Bismuth-doped crystals: change in volume per atom, distance to the site's neighbours and maximum gap near the Fermi level

The following change in volume per atom, distance to the site's neighbours and maximum gap near the Fermi level of 10 bismuth-doped crystals come from calculations I ran in the unnamed code with r2SCAN.

```
crystal      crystal structure                      defect  change in volume (%)  mean distance to neighbours (Å)  max. gap near the Fermi level (eV)
SrSiO3        cubic perovskite  Bi-doped, cell of 40 atoms                  18.7                             2.33                                3.50
Si4GeC5                    R3m  Bi-doped, cell of 40 atoms                   3.4                             2.16                                1.77
CdGeP2                   I-42d  Bi-doped, cell of 40 atoms                   2.5                             2.67                                0.43
CdCuAgSiTe4                I-4  Bi-doped, cell of 40 atoms                   2.5                             2.95                                0.55
Y2CdS4                  spinel  Bi-doped, cell of 28 atoms                   2.0                             2.70                                1.73
CdCuAgSiSe4                I-4  Bi-doped, cell of 32 atoms                   1.9                             2.85                                0.27
AlAs               zinc blende  Bi-doped, cell of 54 atoms                   1.3                             2.64                                1.65
PbTiO3                  P2_1/m  Bi-doped, cell of 30 atoms                   0.6                             2.44                                2.32
ZnInAsTe                   R3m  Bi-doped, cell of 28 atoms                   0.3                             2.71                                0.36
Ge2SnTe2Se                  Cm  Bi-doped, cell of 24 atoms                  -0.6                             3.08                                0.31
```

On the whole, the maximum gap near the Fermi level falls as the distance to the site's neighbours rises, though not for every pair. Bi-doped CdCuAgSiTe4 and Bi-doped ZnInAsTe go against this: Bi-doped CdCuAgSiTe4 has the larger distance to the site's neighbours of the two (2.95 Å against 2.71 Å), yet its maximum gap near the Fermi level is larger (0.55 eV against 0.36 eV). Averaged over the 3 crystals that contain tellurium, the distance to the site's neighbours is 2.91 Å. For the rest it is 2.54 Å.